## Calculated electron affinity, ionisation energy and band gap of films that contain germanium

Using GPAW 26.7.0 with PBE, we computed electron affinity, ionisation energy and band gap for 8 films that contain germanium. The values follow.

| crystal | crystal structure | film | electron affinity (eV) | ionisation energy (eV) | band gap (eV) |
|---|---|---|---|---|---|
| SiGeSn2(11-20) | R3m | 4.3 Å, H-capped | 3.1 | 4.9 | 1.8 |
| Si2Ge(010) | Imm2 | 5.9 Å, H-capped | 3.4 | 4.9 | 1.5 |
| MgGeN2(100) | Pna2_1 | 5.6 Å | 3.5 | 4.9 | 1.5 |
| Si3Ge2(001) | C2/m | 10.7 Å, H-capped | 3.6 | 4.9 | 1.3 |
| SiGe4(100) | C2/m | 11.6 Å, H-capped | 3.8 | 4.6 | 0.9 |
| Ge5Sn(11-20) | P3m1 | 8.4 Å, H-capped | 3.8 | 4.5 | 0.7 |
| Si3Ge(010) | Imm2 | 19.3 Å, H-capped | 4.0 | 4.4 | 0.5 |
| GeSnO4(001) | P2/c | 10.1 Å | 6.6 | 7.4 | 0.7 |

- GeSnO4(001) shows the largest electron affinity here (6.6 eV), while SiGeSn2(11-20) shows the smallest (3.1 eV).
- Broadly, a crystal with a larger electron affinity has a smaller band gap.
- Compared with Si3Ge(010), GeSnO4(001) has a larger electron affinity (6.6 eV, 4.0 eV) and still a larger band gap (0.7 eV, 0.5 eV).
- For the 5 entries that contain silicon, the mean electron affinity comes to 3.6 eV, compared with 4.6 eV for the rest.